Calculated density, static permittivity, volume per atom and band gap for crystals that contain chlorine

For 11 crystals that contain chlorine, the density, static permittivity, volume per atom and band gap were calculated with PBE using Quantum ESPRESSO 7.5, and the table gives the results.

```
crystal   structure  density (g/cm³)  static relative permittivity  volume per atom (Å³)  band gap (eV)
Cs2BrCl        R-3m            3.357                           6.3                 47.14           4.44
CsKCl2       P4/mmm            2.586                          10.9                 38.99           4.60
Cs2GeCl6      Fm-3m            3.083                           6.3                 32.98           2.17
Rb2TiCl6      Fm-3m            2.657                           8.8                 29.96           2.20
AgCl       wurtzite            4.276                           7.4                 27.83           1.31
K2PtCl6       Fm-3m            3.247                           9.8                 27.62           1.77
Na3ICl2       P-3m1            2.741                           7.7                 26.93           2.95
Na2BrCl        R-3m            2.643                           7.0                 25.34           4.15
NaCl      NiAs type            2.043                           7.3                 23.75           4.37
LiCuCl2        P3m1            2.884                           6.1                 20.35           1.43
SrHCl        P4/nmm            3.449                           9.8                 19.91           4.03
```

The static permittivity does not follow the band gap in any clear way here.